Entries: 14 crystals that contain titanium. Columns: density and effective hole mass, as calculated with r2SCAN in VASP.

```
crystal                    density (g/cm³)  hole mass (mₑ)
HfTiSe4 (Pc)                         6.927           0.332
ZrTiSn2O6 (P4/mmm)                   5.967           0.387
HfTiS4 (Pc)                          5.149           0.415
ZrTiSn2O6 (P4mm)                     5.744           0.514
TiSi3C4 (P3m1)                       3.396           0.700
BaZrTiSnO6 (P4mm)                    5.816           0.737
Rb2TiCu2S4 (P4_2/mcm)                3.789           0.932
Lu4Ti3O12 (R-3)                      8.128           0.966
TiCdN2 (I-42d)                       5.602           0.980
PbTiO3 (I4/m)                        6.831           1.106
CaTiO3 (cubic perovskite)            3.930           1.152
Zr3TiCo4Sb4 (P-43m)                  7.958           1.300
TiGe3O8 (C2/m)                       5.655           1.445
Hf4Ti2SiGeO16 (P-4m2)                6.970           5.424
```

The effective hole mass ranges from 0.332 mₑ for HfTiSe4 to 5.424 mₑ for Hf4Ti2SiGeO16. No clear link between the effective hole mass and the density is visible here. The effective hole mass of Lu4Ti3O12 is 0.966 mₑ, that of TiCdN2 is 0.980 mₑ, nearly the same. The density is 8.128 g/cm³ for Lu4Ti3O12 but 5.602 g/cm³ for TiCdN2.